## Computed shear modulus, elastic constant C11, longitudinal speed of sound and density of crystals that contain scandium

Calculations with PBE in the unnamed plane-wave code supplied the shear modulus, elastic constant C11, longitudinal speed of sound and density shown here for 9 crystals that contain scandium.

```
crystal,structure,shear modulus (GPa),C11 (GPa),longitudinal speed of sound (km/s),density (g/cm³)
MgScTlAg,F-43m,27.04,81.6,3.65,7.5
Sc3Ru2,P6_3/m,30.83,132.4,5.07,5.6
ScAlBi2O6,P-6m2,45.70,178.6,5.44,6.9
Y2Sc3GaN6,R3,49.87,208.3,6.67,4.4
ScInN2,P3m1,48.20,212.2,6.16,5.1
Sc2ZnO4,spinel,74.68,225.4,7.61,4.3
ScTaCo2,P4/mmm,64.34,232.2,4.93,9.5
KScTi2O6,Fm-3m,97.34,333.8,8.84,3.9
Sc2VN3,P-3m1,170.84,455.6,9.72,4.9
```

At 9.5 g/cm³, the density of ScTaCo2 is the highest listed. KScTi2O6 sits at the other end with 3.9 g/cm³. Density and longitudinal speed of sound tend to move in opposite directions here: where the density is higher, the longitudinal speed of sound is usually lower. Sc2VN3 and Sc2ZnO4 run against this tendency: Sc2VN3 has the higher density of the two (4.9 g/cm³ against 4.3 g/cm³), yet its longitudinal speed of sound is higher (9.72 km/s against 7.61 km/s). Slightly larger volumes than measured, and so slightly lower densities, are usual for PBE.